Work function, density of states near the Fermi level and net spin moment per atom computed for films that contain iron

Below are calculated values of the work function, density of states near the Fermi level and net spin moment per atom for 13 films that contain iron, obtained with PBE in VASP. The geometries used here come from earlier relaxations with PBEsol.

<table>
<tr><th>crystal</th><th>crystal structure</th><th>film</th><th>work function (eV)</th><th>DOS within 0.2 eV of the Fermi level (states/eV per atom)</th><th>net moment per atom (μB)</th></tr>
<tr><td>FeRh(110)</td><td>CsCl type</td><td>12.6 Å</td><td>4.79</td><td>0.924</td><td>2.10</td></tr>
<tr><td>Fe2Co5(100)</td><td>C2/m</td><td>4.1 Å</td><td>4.46</td><td>0.931</td><td>2.03</td></tr>
<tr><td>FePt(110)</td><td>P4/mmm</td><td>9.5 Å</td><td>4.91</td><td>0.876</td><td>1.67</td></tr>
<tr><td>AlFe3(111)</td><td>Cu3Au type</td><td>8.3 Å</td><td>4.81</td><td>0.974</td><td>1.66</td></tr>
<tr><td>Fe2RuPb(110)</td><td>Heusler</td><td>8.7 Å</td><td>4.25</td><td>1.145</td><td>1.53</td></tr>
<tr><td>Fe3Si(110)</td><td>Fm-3m</td><td>7.9 Å</td><td>4.78</td><td>0.863</td><td>1.45</td></tr>
<tr><td>FeCo2Si(110)</td><td>Heusler</td><td>7.8 Å</td><td>4.83</td><td>0.602</td><td>1.25</td></tr>
<tr><td>FeNi3(111)</td><td>–</td><td>8 Å, Ni at the surface</td><td>5.05</td><td>0.827</td><td>1.19</td></tr>
<tr><td>AlFeCo2(110)</td><td>Heusler</td><td>8.0 Å</td><td>4.73</td><td>0.700</td><td>1.18</td></tr>
<tr><td>Fe2Ni3Pt3(111)</td><td>–</td><td>8 Å, Pt at the surface</td><td>5.34</td><td>0.764</td><td>1.08</td></tr>
<tr><td>FeB(001)</td><td>Pnma</td><td>7.9 Å</td><td>4.72</td><td>0.651</td><td>0.83</td></tr>
<tr><td>KFe2As2(101)</td><td>I4/mmm</td><td>7.1 Å</td><td>3.94</td><td>0.736</td><td>0.64</td></tr>
<tr><td>TlFeNiS2(100)</td><td>I-4m2</td><td>3.7 Å</td><td>4.63</td><td>0.703</td><td>0.45</td></tr>
</table>

As a rule, though not in every case, the crystals with a larger net spin moment per atom are also those with a higher density of states near the Fermi level. FeCo2Si(110) and KFe2As2(101) run against this tendency. Although the net spin moment per atom of FeCo2Si(110) is larger, 1.25 μB as against 0.64 μB, its density of states near the Fermi level (0.602 states/eV per atom) is lower than that of KFe2As2(101) (0.736 states/eV per atom). The largest net spin moment per atom in the table belongs to FeRh(110), at 2.10 μB, while TlFeNiS2(100) has the smallest, at 0.45 μB. The mean net spin moment per atom is 0.91 μB among the 3 crystals that contain nickel and 1.43 μB among those that do not.